## A worked example: effective hole mass and effective electron mass in crystals that contain gallium

Each row of the table is one of 13 crystals that contain gallium, and the columns give the effective hole mass and effective electron mass. These values were obtained by calculation with PBEsol in GPAW.

| crystal | hole mass (mₑ) | electron mass (mₑ) |
|---|---|---|
| GaAs (wurtzite) | 0.072 | 0.03 |
| AlGa3InAs5 (C2) | 0.076 | 0.03 |
| Al2Ga2InSb5 (C2) | 0.082 | 0.03 |
| AlGa2SbAs2 (Pmn2_1) | 0.095 | 0.04 |
| Al3GaSbAs3 (Ima2) | 0.184 | 0.14 |
| Zn4AlGaAg2Se8 (Amm2) | 0.225 | 0.08 |
| GaP (wurtzite) | 0.244 | 0.17 |
| GaInCdSe4 (I-4) | 0.250 | 0.11 |
| Ga4Te3Se2S (P1) | 0.360 | 0.22 |
| NaGaTe2 (I-42d) | 0.361 | 0.19 |
| LiGaSeS (P2/m) | 0.429 | 0.51 |
| AlGa5N6 (P31m) | 0.447 | 0.19 |
| ScGaN2 (R-3m) | 0.631 | 0.48 |

As a rough rule, crystals with a larger effective electron mass also tend to have a larger effective hole mass. Ga4Te3Se2S and AlGa5N6 run against this tendency. Ga4Te3Se2S has the larger effective electron mass of the two (0.22 mₑ and 0.19 mₑ), while its effective hole mass is smaller (0.360 mₑ and 0.447 mₑ). Averaged over the 4 crystals that contain arsenic, the effective electron mass is 0.06 mₑ, compared with 0.22 mₑ for the remaining crystals.